Films with (110) faces: work function, density of states near the Fermi level and net spin moment per atom

The table below lists the work function, density of states near the Fermi level and net spin moment per atom of 8 films with (110) faces, all calculated with LDA in SIESTA 5.4.2. The crystal structures were relaxed beforehand with PBEsol, not with the method used for these values.

| crystal | crystal structure | film | work function (eV) | DOS within 0.2 eV of the Fermi level (states/eV per atom) | net moment per atom (μB) |
|---|---|---|---|---|---|
| AlCo2Rh(110) | Pmmm | 6.3 Å | 4.95 | 1.3 | 0.77 |
| FeRh(110) | – | 10 Å, Fe at the surface | 4.98 | 1.0 | 2.08 |
| FeCo(110) | CsCl type | 9.9 Å | 4.90 | 0.7 | 2.20 |
| Mn2ZnAl(110) | P4/mmm | 7.7 Å | 4.24 | 0.9 | 1.29 |
| MnNiSb(110) | half-Heusler | 6.2 Å | 4.43 | 0.4 | 1.31 |
| CoNiSi2(110) | Pmm2 | 8.6 Å | 5.03 | 0.5 | 0.00 |
| FeCoB(110) | Fmmm | 5.3 Å | 4.59 | 1.0 | 1.01 |
| ZnCrFeCo(110) | F-43m | 4.1 Å | 4.45 | 1.3 | 1.54 |

In this table I can't see any clear relation between net spin moment per atom and work function. The work function ranges from 4.24 eV for Mn2ZnAl(110) up to 5.03 eV for CoNiSi2(110).